Table of maximum shift of a host atom and outward shift of the neighbours for point defects in crystals that contain arsenic

For 9 point defects in crystals that contain arsenic, maximum shift of a host atom and outward shift of the neighbours were calculated with MACE-MPA-0 using MACE. The results are given below.

| crystal | crystal structure | defect | max. shift of a host atom (Å) | mean outward shift of neighbours (Å) |
|---|---|---|---|---|
| TaWAs4 | Cm | As-on-W antisite, cell of 36 atoms | 0.19 | 0.085 |
| Al5GaAs4P2 | Cm | As-on-P antisite, cell of 36 atoms | 0.07 | 0.070 |
| AlInAs2 | R3m | Al-on-As antisite (next to 1 Al and 3 In), cell of 32 atoms | 0.09 | 0.004 |
| Si3As4 | P-43m | Si-on-As antisite, cell of 56 atoms | 0.09 | -0.051 |
| Al3Sb2As | Imm2 | As-on-Sb antisite, cell of 30 atoms | 0.15 | -0.150 |
| Mg2AsI | R3m | As vacancy, cell of 27 atoms | 1.17 | -0.167 |
| Ga5InAs6 | Pmm2 | Ga vacancy (site 1 of 3), cell of 23 atoms | 0.24 | -0.223 |
| Al2GaAs2P | Imm2 | As vacancy, cell of 29 atoms | 0.42 | -0.351 |
| Al2In3As5 | Cm | As vacancy (site 1 of 5), cell of 29 atoms | 0.64 | -0.504 |

A larger outward shift of the neighbours is mostly accompanied by a smaller maximum shift of a host atom. Compare the As-on-W antisite in TaWAs4 (outward shift of the neighbours 0.085 Å, maximum shift of a host atom 0.19 Å) with the Si-on-As antisite in Si3As4 (outward shift of the neighbours -0.051 Å, maximum shift of a host atom 0.09 Å). Here the crystal with the larger outward shift of the neighbours has the larger maximum shift of a host atom.